**Crystals that contain gold compared by mean nearest-neighbour distance and maximum zone-centre phonon frequency without LO shift**

We calculated the mean nearest-neighbour distance and maximum zone-centre phonon frequency without LO shift for 18 crystals that contain gold, using PET-OMat-S in UPET, and collected the results in the table that follows. The mean atomic mass is just the formula worked out, not something the calculations produce.

| crystal | structure | mean atomic mass (u) | mean nearest-neighbour distance (Å) | max. phonon at Γ, no LO shift (cm⁻¹) |
|---|---|---|---|---|
| LaAu2B2 | I4/mmm | 110.9 | 2.30 | 794.2 |
| AuPO2 | R-3m | 65.0 | 2.09 | 499.7 |
| AlGa3Au2P6 | Cm | 68.0 | 2.37 | 431.7 |
| Li2AuP | P6_3/mmc | 60.5 | 2.52 | 420.5 |
| Al5Cu4Au | Cm | 58.6 | 2.48 | 353.6 |
| CuAu2Sn | P3m1 | 144.0 | 2.71 | 192.9 |
| YMgCdAu | F-43m | 105.6 | 3.05 | 191.1 |
| MgAuBi | P4/nmm | 143.4 | 2.89 | 184.8 |
| CuAuPd4Sn2 | Pmmm | 115.5 | 2.81 | 184.1 |
| In2AgAuPd2 | P-6m2 | 124.6 | 2.76 | 178.1 |
| Ag2AuRu | Pmm2 | 128.4 | 2.74 | 175.4 |
| Au3PdSb | P2/m | 163.8 | 2.76 | 163.5 |
| AgAu4Pd | P-6m2 | 167.0 | 2.73 | 159.6 |
| VAu7 | Fm-3m | 178.7 | 2.93 | 158.7 |
| In4AuPd | P4/mmm | 127.1 | 2.82 | 155.1 |
| In2CuAuSn4 | P-3m1 | 120.6 | 2.83 | 149.8 |
| In2AgAuSn2 | P-6m2 | 128.7 | 3.02 | 123.2 |
| AgAuI2 | R3m | 139.7 | 2.84 | 109.7 |

Looking across the table, a higher maximum zone-centre phonon frequency without LO shift tends to come with a smaller mean nearest-neighbour distance. The tendency does not hold for every pair. YMgCdAu has the higher maximum zone-centre phonon frequency without LO shift (191.1 cm⁻¹ against 159.6 cm⁻¹ for AgAu4Pd), yet its mean nearest-neighbour distance of 3.05 Å is larger than that of AgAu4Pd, at 2.73 Å. Whether all of these crystals can be made is not something this kind of calculation shows, and some of them exist only on paper.